Listed below are the maximum atomic spin moment, formation energy and volume per atom of 13 crystals that contain calcium. The values were calculated with VASP at the PBEsol level. Unlike the other quantities, the mean atomic mass is fixed by the chemical formula and requires no calculation.

\begin{tabular}{lrrrr}
\hline
crystal & max. spin moment of an atom (μB) & formation energy (eV/atom) & mean atomic mass (u) & volume per atom (Å³) \\
\hline
CaScFe4 (F-43m) & 1.56 & 0.0439 & 51.4 & 14.1 \\
Ca2HfMnBi4 (P-4m2) & 3.38 & -0.3533 & 143.7 & 26.9 \\
Ca3TiAs2C (P-6m2) & 0.66 & -0.3882 & 47.1 & 22.3 \\
CaMn2Se4 (spinel) & 3.77 & -0.6612 & 66.5 & 24.1 \\
CaRuPbBiO6 (F-43m) & 1.93 & -1.3508 & 65.3 & 14.4 \\
CaTi2S4 (I4\_1/amd) & 0.65 & -1.5328 & 37.7 & 18.8 \\
Ca2RuPbO6 (P4/mmm) & 1.58 & -1.6090 & 48.4 & 13.4 \\
CaHfFe2O6 (R32) & 2.52 & -2.2309 & 42.6 & 10.2 \\
CaMgCr4O8 (F-43m) & 2.84 & -2.2715 & 28.6 & 11.0 \\
Ca3MnO4 (Pm-3m) & 4.34 & -2.5874 & 29.9 & 12.8 \\
Ca4TaFeO8 (Cmmm) & 0.92 & -2.7519 & 37.5 & 12.2 \\
Ca2TiMnO6 (P4/mmm) & 2.56 & -2.7814 & 27.9 & 10.8 \\
CaVO3 (Cmcm) & 0.99 & -2.7881 & 27.8 & 16.5 \\
\hline
\end{tabular}

The formation energies range from -2.7881 eV/atom for CaVO3 to 0.0439 eV/atom for CaScFe4. In most cases, the formation energy is higher where the mean atomic mass is higher. One counterexample is found in CaMn2Se4, whose mean atomic mass is higher than that of CaScFe4 (66.5 u against 51.4 u) while its formation energy is lower (-0.6612 eV/atom against 0.0439 eV/atom). Another deviation is observed for CaRuPbBiO6 relative to Ca3TiAs2C. The mean atomic mass of CaRuPbBiO6 is higher, at 65.3 u compared with 47.1 u, whereas its formation energy is lower, at -1.3508 eV/atom compared with -0.3882 eV/atom.